# Computed values of elastic constant C11, minimum optical phonon frequency and shear modulus for crystals that contain palladium

Listed below are the elastic constant C11, minimum optical phonon frequency and shear modulus of 16 crystals that contain palladium. None of the values is taken from experiment: each was calculated with PET-OMat-S, with UPET 0.3.1 used for the runs.

| crystal | C11 (GPa) | min. optical phonon at Γ (cm⁻¹) | shear modulus (GPa) |
|---|---|---|---|
| LiMgCdPd (F-43m) | 73.8 | 123.2 | 21 |
| Y2CdPdSn4 (P4/mmm) | 78.0 | 45.9 | 19 |
| In4CuPd (I422) | 88.5 | 62.8 | 13 |
| InPdSn (P3m1) | 92.5 | 67.4 | 22 |
| CoCuPdSn (P3m1) | 113.7 | 97.5 | 12 |
| KPd2As2 (P4/mmm) | 115.3 | 92.6 | 29 |
| Fe2Co3Pd3 (P-4m2) | 158.1 | 103.5 | 58 |
| ZnAl3Pd12 (P4/mmm) | 171.6 | 51.8 | 37 |
| Pd6Si2Ge (P-62m) | 212.7 | 25.9 | 37 |
| MnFeNi3Pd3 (P-4m2) | 215.5 | 108.0 | 70 |
| Fe2Ni2Pd5Si (P4/mmm) | 223.7 | 51.0 | 56 |
| FeCo2Pd (P-6m2) | 229.9 | 74.7 | 49 |
| Ti2PdSi2 (P4/mbm) | 278.2 | 92.8 | 94 |
| Ta6PdPt (P4/mmm) | 283.3 | 63.7 | 59 |
| ZnBe4Pd (F-43m) | 283.4 | 178.9 | 109 |
| Co3Pd2Pt2 (I4/mmm) | 333.9 | 56.9 | 75 |

If the crystals are sorted by minimum optical phonon frequency, the values of shear modulus show no recognisable trend. Of the crystals listed, ZnBe4Pd has the highest minimum optical phonon frequency (178.9 cm⁻¹), while Pd6Si2Ge has the lowest minimum optical phonon frequency (25.9 cm⁻¹).